What follows are calculated effective electron mass, mean nearest-neighbour distance and band gap for 7 single layers. I did the calculations in VASP at the PW91 level.

| crystal | electron mass (mₑ) | mean nearest-neighbour distance (Å) | band gap (eV) |
|---|---|---|---|
| AuBr | 1.658 | 2.49 | 2.10 |
| HfO2 | 1.512 | 2.10 | 4.89 |
| BiTeI | 0.191 | 3.15 | 1.50 |
| GaInS2 | 0.241 | 2.40 | 1.87 |
| GaInSe2 | 0.169 | 2.53 | 1.49 |
| HfSe2 | 0.333 | 2.69 | 0.64 |
| YTeI | 0.697 | 3.06 | 2.06 |

The effective electron mass ranges from 0.169 mₑ for GaInSe2 up to 1.658 mₑ for AuBr. Where the effective electron mass is larger, the band gap is mostly larger as well. An exception I noticed is HfSe2: its effective electron mass of 0.333 mₑ is above the 0.191 mₑ of BiTeI, but its band gap, 0.64 eV, is smaller than the 1.50 eV I get for BiTeI.